Calculated maximum atomic spin moment, change in volume per atom and substitution energy: antimony-doped crystals

The following 12 antimony-doped crystals are listed with their maximum atomic spin moment, change in volume per atom and substitution energy, as calculated in the unnamed plane-wave code with PBEsol.

```json
[
  {"crystal": "VCo2Sn", "crystal structure": "Heusler", "defect": "Sb-doped, cell of 32 atoms", "max. spin moment of an atom (μB)": 1.0, "change in volume (%)": 0.1, "substitution energy (eV)": 0.3},
  {"crystal": "Co", "crystal structure": "hcp", "defect": "Sb-doped, cell of 36 atoms", "max. spin moment of an atom (μB)": 1.7, "change in volume (%)": 2.1, "substitution energy (eV)": 0.4},
  {"crystal": "Mn2TeSe", "crystal structure": "P-6m2", "defect": "Sb-doped, cell of 36 atoms", "max. spin moment of an atom (μB)": 3.7, "change in volume (%)": -0.3, "substitution energy (eV)": 1.1},
  {"crystal": "Ga2HgSe4", "crystal structure": "I-4", "defect": "Sb-doped, cell of 35 atoms", "max. spin moment of an atom (μB)": 0.2, "change in volume (%)": 1.0, "substitution energy (eV)": 1.8},
  {"crystal": "SrGa2Te2Se2", "crystal structure": "Cccm", "defect": "Sb-doped, cell of 28 atoms", "max. spin moment of an atom (μB)": 0.3, "change in volume (%)": 0.7, "substitution energy (eV)": 2.1},
  {"crystal": "ZnCdTe2", "crystal structure": "Cm", "defect": "Sb-doped, cell of 32 atoms", "max. spin moment of an atom (μB)": 0.3, "change in volume (%)": 2.2, "substitution energy (eV)": 2.3},
  {"crystal": "In2S3", "crystal structure": "R-3c", "defect": "Sb-doped, cell of 40 atoms", "max. spin moment of an atom (μB)": 0.3, "change in volume (%)": 2.2, "substitution energy (eV)": 2.6},
  {"crystal": "Ta2VO6", "crystal structure": "P4_2/mnm", "defect": "Sb-doped, cell of 36 atoms", "max. spin moment of an atom (μB)": 1.8, "change in volume (%)": 1.3, "substitution energy (eV)": 4.3},
  {"crystal": "SiO2", "crystal structure": "P1", "defect": "Sb-doped, cell of 48 atoms", "max. spin moment of an atom (μB)": 0.2, "change in volume (%)": 1.5, "substitution energy (eV)": 6.2},
  {"crystal": "Si3GeO8", "crystal structure": "C2", "defect": "Sb-doped, cell of 48 atoms", "max. spin moment of an atom (μB)": 0.2, "change in volume (%)": 2.1, "substitution energy (eV)": 6.5},
  {"crystal": "Zr2HfTiO8", "crystal structure": "C222", "defect": "Sb-doped, cell of 36 atoms", "max. spin moment of an atom (μB)": 0.1, "change in volume (%)": 0.4, "substitution energy (eV)": 7.3},
  {"crystal": "ZrO2", "crystal structure": "P2_1/c", "defect": "Sb-doped, cell of 48 atoms", "max. spin moment of an atom (μB)": 0.2, "change in volume (%)": 0.6, "substitution energy (eV)": 7.4}
]
```

The table shows a tendency toward a lower substitution energy in crystals with a larger maximum atomic spin moment. Against the tendency: maximum atomic spin moment 1.8 μB for Sb-doped Ta2VO6 and 0.2 μB for Sb-doped Ga2HgSe4, substitution energy 4.3 eV and 1.8 eV. The substitution energy of Sb-doped Ta2VO6 is thus higher despite its larger maximum atomic spin moment. The same departure occurs for Sb-doped Mn2TeSe relative to Sb-doped VCo2Sn: with maximum atomic spin moment at 3.7 μB against 1.0 μB, the substitution energy of Sb-doped Mn2TeSe is higher, at 1.1 eV against 0.3 eV. Sb-doped ZrO2 has the highest substitution energy in the table (7.4 eV), Sb-doped VCo2Sn the lowest (0.3 eV). Of the crystals listed, 5 contain oxygen. Their mean substitution energy is 6.3 eV, against 1.5 eV for the others.